Worked example: mean nearest-neighbour distance, density and formation energy of crystals that contain silicon

For this exercise we take 15 crystals that contain silicon and tabulate their mean nearest-neighbour distance, density and formation energy, values that were calculated with PBEsol using SIESTA. Note that the column for the mean atomic mass comes from the formula alone and not from the calculations.

| crystal | mean nearest-neighbour distance (Å) | density (g/cm³) | formation energy (eV/atom) | mean atomic mass (u) |
|---|---|---|---|---|
| Hf2SiGe (Pmma) | 2.71 | 9.55 | −0.5073 | 114.4 |
| Ca3Hf3Si2C2 (P-4m2) | 2.43 | 6.44 | −0.2691 | 73.6 |
| Si5Ge3 (Pm) | 2.38 | 3.50 | 0.0127 | 44.8 |
| TiSi (NiAs type) | 2.56 | 3.84 | −0.4179 | 38.0 |
| Si3Ge3Sn2 (Pm) | 2.46 | 4.52 | 0.0804 | 67.4 |
| CoPdSi2 (P2_1) | 2.38 | 7.52 | −0.5141 | 55.4 |
| Nb2Si3C5 (R3m) | 1.95 | 4.62 | −0.0118 | 33.0 |
| SiSn (Cm) | 2.53 | 4.49 | 0.1470 | 73.4 |
| Co6PdPtSi8 (R3) | 2.34 | 7.95 | −0.6117 | 55.0 |
| HfTiSi2 (Cmmm) | 2.63 | 7.48 | −0.5716 | 70.6 |
| SrZnSi (P6_3/mmc) | 2.74 | 4.35 | −0.5008 | 60.4 |
| Si5Sn2C3 (Cm) | 2.03 | 4.32 | 0.2920 | 41.4 |
| Ru6SiGe2 (P-6) | 2.41 | 10.29 | −0.0258 | 86.6 |
| Si7GeC6 (Cm) | 1.84 | 3.38 | 0.4493 | 24.4 |
| Ni2PdPtSi3Ge (Pm) | 2.34 | 8.72 | −0.5517 | 72.0 |

There is a general tendency for the formation energy to be lower in crystals whose density is higher, even if not every pair follows it. Ru6SiGe2 and HfTiSi2 go against this tendency. Ru6SiGe2 has the higher density (10.29 g/cm³ against 7.48 g/cm³), yet its formation energy is higher: −0.0258 eV/atom against −0.5716 eV/atom. Likewise, Si3Ge3Sn2 has a higher density than TiSi (4.52 g/cm³ versus 3.84 g/cm³), but its formation energy is higher, with 0.0804 eV/atom for Si3Ge3Sn2 compared with −0.4179 eV/atom for TiSi. The formation energy is highest for Si7GeC6, at 0.4493 eV/atom, and lowest for Co6PdPtSi8, at −0.6117 eV/atom.